The table lists the mean nearest-neighbour distance, minimum direct gap and density of 8 crystals that contain lead. All values were calculated with LDA in CP2K.

```
crystal     structure  mean nearest-neighbour distance (Å)  minimum direct gap (eV)  density (g/cm³)
Pb5Te4Se         R-3m                               3.1268                      0.5              8.7
SnPb3Te4       P4/mmm                               3.1542                      0.2              8.2
CdPbSeS           R3m                               2.7876                      1.2              7.6
PbS          P6_3/mmc                               2.8107                      1.1              6.6
ZnPbTeSe          R3m                               2.5974                      1.2              6.2
Cd4PbTe4Se        R3m                               2.7646                      0.5              6.1
CdPbSeS          Pmm2                               2.6208                      1.1              5.9
Si3Ge5SnPb         P1                               2.4239                      0.7              5.5
```

Pb5Te4Se has the highest density, 8.7 g/cm³. Si3Ge5SnPb has the lowest density, 5.5 g/cm³. A trend links the two properties. When the mean nearest-neighbour distance is larger, the density is usually higher as well. An exception is SnPb3Te4. Its mean nearest-neighbour distance of 3.1542 Å is larger than the 3.1268 Å of Pb5Te4Se. Its density of 8.2 g/cm³ is lower than the 8.7 g/cm³ of Pb5Te4Se.

Measured volumes are usually slightly larger than those from LDA. Densities from LDA are therefore slightly high.